This table covers 8 gallium-doped crystals. Listed are gap between filled and empty levels, distance to the site's neighbours and change in volume per atom, calculated at the PBE level with VASP.

```
crystal     crystal structure                      defect  gap between filled and empty levels (eV)  mean distance to neighbours (Å)  change in volume (%)
GeC               zinc blende  Ga-doped, cell of 32 atoms                                       0.0                             2.27                   4.8
Si3GeSn2N8               Imm2  Ga-doped, cell of 28 atoms                                       0.0                             2.00                   2.2
Mg4SiSnO8               F-43m  Ga-doped, cell of 28 atoms                                       0.0                             2.12                   1.8
CoCl2                   I-42d  Ga-doped, cell of 30 atoms                                       0.1                             2.24                   1.0
Mg2Zn3O5                   Cm  Ga-doped, cell of 30 atoms                                       0.0                             1.91                   0.9
PbTiO3                   P4mm  Ga-doped, cell of 30 atoms                                       0.5                             2.05                   0.2
Al3As2P                 I-4m2  Ga-doped, cell of 30 atoms                                       1.5                             2.48                   0.0
ScInN2                   R-3m  Ga-doped, cell of 32 atoms                                       0.9                             2.25                  -1.5
```

The table shows a tendency for gap between filled and empty levels to be smaller where change in volume per atom is larger. Ga-doped CoCl2 and Ga-doped Mg2Zn3O5 do not fit this pattern. Change in volume per atom is larger for Ga-doped CoCl2 (1.0 % against 0.9 %), while its gap between filled and empty levels is larger (0.1 eV against 0.0 eV).